The density and mean nearest-neighbour distance of crystals of space group Fm-3m that contain oxygen as calculated

For 15 crystals of space group Fm-3m that contain oxygen, the following table gives the density and mean nearest-neighbour distance. These values come from calculations with PBEsol, carried out in ABINIT 10.8.3. The mean atomic mass given in the table is not a result of the calculations but follows directly from the chemical formula.

| crystal | mean atomic mass (u) | density (g/cm³) | mean nearest-neighbour distance (Å) |
|---|---|---|---|
| TiCd2SiO6 | 39.68 | 6.52 | 1.95 |
| Ca2AlSbO6 | 32.49 | 4.82 | 2.05 |
| CaTi2SnO6 | 35.05 | 5.02 | 2.10 |
| TiGe2SnO6 | 40.78 | 5.60 | 2.10 |
| Sr2ZnWO6 | 52.05 | 6.98 | 2.10 |
| BaCaTi2O6 | 36.91 | 5.09 | 2.12 |
| BaSrTi2O6 | 41.67 | 5.69 | 2.13 |
| BaTi2SnO6 | 44.78 | 6.10 | 2.13 |
| Ba2TiSnO6 | 53.72 | 6.71 | 2.16 |
| Sr2TaInO6 | 56.70 | 6.96 | 2.16 |
| Ba2TiNbO6 | 51.14 | 6.51 | 2.17 |
| Ba2HfTaO6 | 73.01 | 8.75 | 2.20 |
| Ba2TaBiO6 | 76.06 | 7.99 | 2.23 |
| Ba2LaNbO6 | 60.25 | 6.16 | 2.24 |
| BaCaZr2O6 | 45.59 | 5.33 | 2.24 |

Ba2TaBiO6 and BaCaZr2O6 have nearly the same mean nearest-neighbour distance, 2.23 Å and 2.24 Å, yet their mean atomic mass differs clearly, at 76.06 u and 45.59 u respectively. A general trend links the two properties, in that a larger mean nearest-neighbour distance usually comes with a higher mean atomic mass. Compare BaCaZr2O6 with Sr2TaInO6: BaCaZr2O6 has the larger mean nearest-neighbour distance, 2.24 Å against 2.16 Å, while its mean atomic mass of 45.59 u is lower than the 56.70 u of Sr2TaInO6. Whether all of these crystals can be made is not something calculations of this kind can show, and a number of them exist only on paper.